Calculations with PBEsol in GPAW 26.7.0 gave the formation energy and density of states near the Fermi level shown here. The set covers 12 crystals of three elements. Mean atomic mass is a property of the formula, not an output of the calculations.

| crystal | structure | formation energy (eV/atom) | DOS within 0.2 eV of the Fermi level (states/eV per atom) | mean atomic mass (u) |
|---|---|---|---|---|
| MnFeCo6 | P4/mmm | 0.0549 | 1.591 | 58.0 |
| MnCoNi | I4mm | 0.0730 | 1.536 | 57.5 |
| InFe2P | P2_1 | -0.0916 | 0.690 | 64.4 |
| LaIr2Si2 | P4/nmm | -1.0302 | 0.600 | 115.9 |
| Al5CoNi | Cm | -0.2110 | 0.521 | 36.1 |
| BaTaTe3 | P6_3/mmc | -0.8156 | 0.432 | 140.2 |
| Mg6GaSb | Pmm2 | -0.0893 | 0.414 | 42.2 |
| YTiO3 | cubic perovskite | -3.0644 | 0.365 | 37.0 |
| CdSiP2 | R3m | -0.0066 | 0.287 | 50.6 |
| Mg2CdCu | Heusler | -0.0601 | 0.284 | 56.1 |
| Zr3NbC4 | Cmmm | -0.8909 | 0.244 | 51.8 |
| SiPbH8 | Amm2 | 0.2694 | 0.144 | 24.3 |

Top of the range in formation energy: SiPbH8, 0.2694 eV/atom. Bottom: YTiO3, -3.0644 eV/atom. Sorting by formation energy does not sort the mean atomic mass in any clear way.